## Band gap on the k-point mesh and net spin moment per atom of crystals of four elements

Calculations with r2SCAN in VASP give the band gap on the k-point mesh and net spin moment per atom for the 11 crystals of four elements in the table below. The atomic positions and cell shapes come from an earlier relaxation with PBE+U. A gap below 0.1 eV counts as zero. Unlike the other columns, the mean atomic mass needs no calculation of this kind, since the formula alone fixes it. Keep in mind that such calculations cannot show whether every one of these crystals can be made, and some are known only on paper.

| crystal | mean atomic mass (u) | gap on the k-point mesh (eV) | net moment per atom (μB) |
|---|---|---|---|
| Ba4CrPb3O12 (P2/m) | 71 | 0.00 | 0.098 |
| Ba4Mn3WO12 (Im-3m) | 54 | 0.00 | 0.550 |
| KBa3V4O12 (Pmmm) | 42 | 0.00 | 0.150 |
| Na6Li2CrO6 (R-3) | 20 | 0.36 | 0.133 |
| RbHfNiO4 (Imm2) | 55 | 1.54 | 0.000 |
| La3MnSnO8 (Cmcm) | 55 | 0.92 | 0.154 |
| Mn3As4O6F6 (I-43m) | 35 | 0.79 | 0.263 |
| CoRu2P2O10 (P2_1/c) | 32 | 0.00 | 0.000 |
| MnTl2Ge2O6 (Fdd2) | 64 | 2.12 | 0.454 |
| CaFe2Si4O12 (C2) | 24 | 1.96 | 0.000 |
| CaMn3Si4O12 (Im-3) | 25 | 3.15 | 0.250 |

The mean atomic mass hardly differs between Ba4Mn3WO12 (54 u) and La3MnSnO8 (55 u). Their net spin moments per atom, however, are quite different, 0.550 μB against 0.154 μB. In this table, the mean atomic mass and the net spin moment per atom show no clear relation to each other.